### Computed volume per atom, formation energy and minimum direct gap for crystals that contain niobium

For 9 crystals that contain niobium, we calculated the volume per atom, formation energy and minimum direct gap. The calculations used revPBE and were carried out in SIESTA 5.4.2.

<table>
<tr><th>crystal</th><th>structure</th><th>volume per atom (Å³)</th><th>formation energy (eV/atom)</th><th>minimum direct gap (eV)</th></tr>
<tr><td>Nb2O5</td><td>C2/m</td><td>14.588</td><td>-2.574</td><td>2.7</td></tr>
<tr><td>Ta3NbO10</td><td>Pm</td><td>14.229</td><td>-2.772</td><td>2.3</td></tr>
<tr><td>KNbO3</td><td>Amm2</td><td>13.774</td><td>-2.450</td><td>3.1</td></tr>
<tr><td>KNbO3</td><td>cubic perovskite</td><td>13.323</td><td>-2.433</td><td>2.1</td></tr>
<tr><td>Nb3N5</td><td>Cmcm</td><td>13.181</td><td>-0.990</td><td>1.0</td></tr>
<tr><td>YNbO4</td><td>P2/c</td><td>12.733</td><td>-3.092</td><td>3.6</td></tr>
<tr><td>NaLiTaNbO6</td><td>R3</td><td>12.031</td><td>-2.541</td><td>3.1</td></tr>
<tr><td>LiNbO3</td><td>R-3c</td><td>11.154</td><td>-2.475</td><td>2.5</td></tr>
<tr><td>TaNbN2</td><td>Imm2</td><td>11.050</td><td>-1.208</td><td>0.6</td></tr>
</table>

- At the top of the minimum direct gap scale sits YNbO4, with 3.6 eV. At the bottom sits TaNbN2, with 0.6 eV.
- Look down the table, and a pattern appears. A higher formation energy generally goes with a smaller minimum direct gap.
- KNbO3 (Amm2) and Ta3NbO10 break the pattern. The formation energy of KNbO3 (Amm2), -2.450 eV/atom, is higher than the -2.772 eV/atom of Ta3NbO10. Even so, its minimum direct gap is larger: 3.1 eV against 2.3 eV.